# Computed gap between filled and empty levels and maximum atomic spin moment across point defects in crystals that contain silicon

Below are 11 point defects in crystals that contain silicon. For each, the table gives gap between filled and empty levels and maximum atomic spin moment, calculated with PBE+D3 in CP2K. Structure relaxation was done separately, with PBEsol.

```
crystal    crystal structure                                     defect  gap between filled and empty levels (eV)  max. spin moment of an atom (μB)
SiC              zinc blende           C interstitial, cell of 55 atoms                                       0.0                             0.000
SiO2                P4_12_12                 Ga-doped, cell of 24 atoms                                       0.0                             0.164
Si2SnO6                   C2                 Ga-doped, cell of 36 atoms                                       0.0                             0.182
Si3N4                 P6_3/m  N vacancy (site 2 of 2), cell of 27 atoms                                       0.0                             0.268
MgZnSi2O6                 R3                 Sb-doped, cell of 40 atoms                                       0.1                             0.398
MgSiN2                 I-42d               Mg vacancy, cell of 31 atoms                                       0.5                             0.481
Si3Ge3N8                R-3m                                    3.12% C                                       0.3                             0.485
ZnSi2SnO7                 C2                 Sb-doped, cell of 33 atoms                                       0.0                             0.496
SnSiO4                    P2                                    8.33% N                                       0.8                             0.743
SrSi6N8                 Imm2                                    12.5% C                                       0.6                             0.772
Si2GeO6                   C2          Li interstitial, cell of 37 atoms                                       0.1                             0.784
```

Gap between filled and empty levels and maximum atomic spin moment tend to move together. Where the gap between filled and empty levels is larger, the maximum atomic spin moment is mostly larger. Sb-doped MgZnSi2O6 goes against this. Its gap between filled and empty levels is larger than that of Sb-doped ZnSi2SnO7, 0.1 eV against 0.0 eV. Yet its maximum atomic spin moment is smaller: 0.398 μB against 0.496 μB. The largest maximum atomic spin moment belongs to the Li interstitial in Si2GeO6 (0.784 μB). The smallest maximum atomic spin moment belongs to the C interstitial in SiC (0.000 μB).